**Crystals that contain phosphorus: calculated maximum zone-centre phonon frequency without LO shift, shear modulus, formation energy and transverse speed of sound**

Below are maximum zone-centre phonon frequency without LO shift, shear modulus, formation energy and transverse speed of sound of 13 crystals that contain phosphorus. They come from MACE-MPA-0 calculations run in MACE.

```
crystal,"max. phonon at Γ, no LO shift (cm⁻¹)",shear modulus (GPa),formation energy (eV/atom),transverse speed of sound (km/s)
B5P4N (R3m),810.29,87.50,-0.292,5.4
B7Sb3P4 (R3m),575.34,58.96,0.102,3.6
KLi2PS4 (I-42m),499.29,15.43,-0.977,2.8
LaMgPO (R-3m),435.01,48.80,-2.111,3.3
CaMgTi2P4 (P4/mmm),422.00,47.72,-0.729,3.8
Cu4PbP10 (R3m),383.96,26.36,-0.099,2.4
CuPSe (Pnma),372.77,18.09,-0.130,1.9
CaMgZr2P4 (P4/mmm),368.59,54.12,-0.986,3.7
MnRuP2 (Pmc2_1),366.70,121.41,-0.634,4.1
CsTi2P2 (I4/mmm),313.06,17.26,-0.804,2.2
Ir2P (antifluorite),299.33,118.20,-0.412,2.7
GaTlAsP (Pmm2),283.95,20.83,-0.083,1.8
Sc2PBr3 (P4/mmm),210.44,31.81,-1.404,2.9
```

Sorting by the shear modulus roughly sorts the crystals by the transverse speed of sound as well, in the same direction. The tendency does not hold for Ir2P and CaMgTi2P4. Ir2P has a higher shear modulus (118.20 GPa vs. 47.72 GPa). Its transverse speed of sound is nonetheless lower (2.7 km/s vs. 3.8 km/s).

GaTlAsP and KLi2PS4 are another exception. GaTlAsP has the higher shear modulus, at 20.83 GPa against 15.43 GPa. Yet its transverse speed of sound is lower, at 1.8 km/s against 2.8 km/s. B5P4N has the highest transverse speed of sound in the table, at 5.4 km/s. GaTlAsP has the lowest, at 1.8 km/s.